### Outward shift of the neighbours, maximum shift of a host atom and defect formation energy of point defects in crystals that contain tellurium

The following table gives calculated outward shift of the neighbours, maximum shift of a host atom and defect formation energy for 7 point defects in crystals that contain tellurium. The calculations used MACE-MPA-0 and were carried out in MACE.

| crystal | crystal structure | defect | mean outward shift of neighbours (Å) | max. shift of a host atom (Å) | defect formation energy (eV) |
|---|---|---|---|---|---|
| Hg3Te2S | P3m1 | Hg-on-S antisite, cell of 24 atoms | 0.262 | 0.6 | 1.0 |
| ZnCd3Te3Se | R3m | Te-on-Zn antisite, cell of 32 atoms | 0.228 | 0.3 | 2.0 |
| Sb2Te2Se | – | Sb vacancy (next to 3 Se and 3 Te), sheet, cell of 34 atoms | 0.191 | 0.4 | 1.0 |
| GeSnTeSe | R3m | Te-on-Se antisite, cell of 28 atoms | 0.095 | 0.2 | 0.3 |
| GeTe | rock salt | Te-on-Ge antisite, cell of 32 atoms | 0.060 | 0.1 | 0.8 |
| Ge2Sn4Te5Se | P3m1 | Sn vacancy (site 4 of 4), cell of 35 atoms | 0.016 | 0.2 | 0.4 |
| MgZn3TeS3 | P3m1 | Mg vacancy, cell of 31 atoms | −0.044 | 0.1 | 4.3 |

The table shows a positive tendency between maximum shift of a host atom and outward shift of the neighbours. A larger maximum shift of a host atom mostly comes with a larger outward shift of the neighbours. When the Sb vacancy in Sb2Te2Se and the Te-on-Zn antisite in ZnCd3Te3Se are compared, the tendency is reversed: the Sb vacancy in Sb2Te2Se has the larger maximum shift of a host atom, 0.4 Å against 0.3 Å, yet its outward shift of the neighbours is smaller, 0.191 Å against 0.228 Å. Group the rows into the 3 crystals that contain germanium and the rest. The first group has a mean outward shift of the neighbours of 0.057 Å, the second a mean of 0.159 Å.

We consider neutral defects only, and the energies assume atoms are exchanged with the pure elements.